Computed effective electron mass and minimum direct gap across crystals of space group Pm

The values below are effective electron mass and minimum direct gap of 7 crystals of space group Pm, computed with PBE as implemented in CP2K 2026.2. These calculations start from structures relaxed with another method, LDA. The mean atomic mass is not a calculated result but follows from the formula.

\begin{tabular}{lrrr}
\hline
crystal & electron mass (mₑ) & mean atomic mass (u) & minimum direct gap (eV) \\
\hline
Ga2AsP & 0.092 & 61.3 & 1.20 \\
GaIn5P6 & 0.071 & 69.1 & 0.78 \\
Cd8Se7S & 0.076 & 92.8 & 0.76 \\
TaSbO5 & 0.485 & 54.7 & 2.13 \\
Ta2NbVO10 & 0.671 & 47.6 & 1.28 \\
BaSrTe2O6 & 1.401 & 57.6 & 2.11 \\
Hf3GeSn4N8 & 0.448 & 74.7 & 1.68 \\
\hline
\end{tabular}

In this table, minimum direct gap and effective electron mass tend to rise together. GaIn5P6 has a larger minimum direct gap than Cd8Se7S (0.78 eV against 0.76 eV), yet its effective electron mass is smaller: 0.071 mₑ against 0.076 mₑ. The 3 crystals that contain oxygen have a mean effective electron mass of 0.852 mₑ, the others a mean of 0.172 mₑ. It is not clear from calculations of this kind whether all of these crystals can be made. Some are known only on paper.